This data set lists the density, refractive index and mean nearest-neighbour distance of 8 crystals that contain selenium, all calculated with r2SCAN in the unnamed code.

```
crystal     structure  density (g/cm³)  long-wavelength refractive index  mean nearest-neighbour distance (Å)
ZnBeTeSe           P1             5.13                              2.60                               2.3715
GeSnSe4           I-4             4.62                              2.53                               2.3967
La2HSeSF         P3m1             5.73                              2.49                               2.6287
Al2HgSe2         R-3m             4.88                              2.46                               2.7109
MgCdSe2          P3m1             4.44                              2.27                               2.5993
Be4SeS3         P-43m             2.91                              2.26                               2.1312
Li2In2SeS3         C2             3.67                              2.19                               2.4633
CaMg3Se4           Cm             3.14                              2.03                               2.5989
```

Of all entries, ZnBeTeSe has the highest refractive index, at 2.60, while CaMg3Se4 has the lowest refractive index, at 2.03. Across the table, crystals with a higher density tend to have a higher refractive index as well, although the trend is not strict. One departure from this trend is La2HSeSF: its density of 5.73 g/cm³ is higher than that of ZnBeTeSe (5.13 g/cm³), yet its refractive index, 2.49, is lower than the 2.60 of ZnBeTeSe.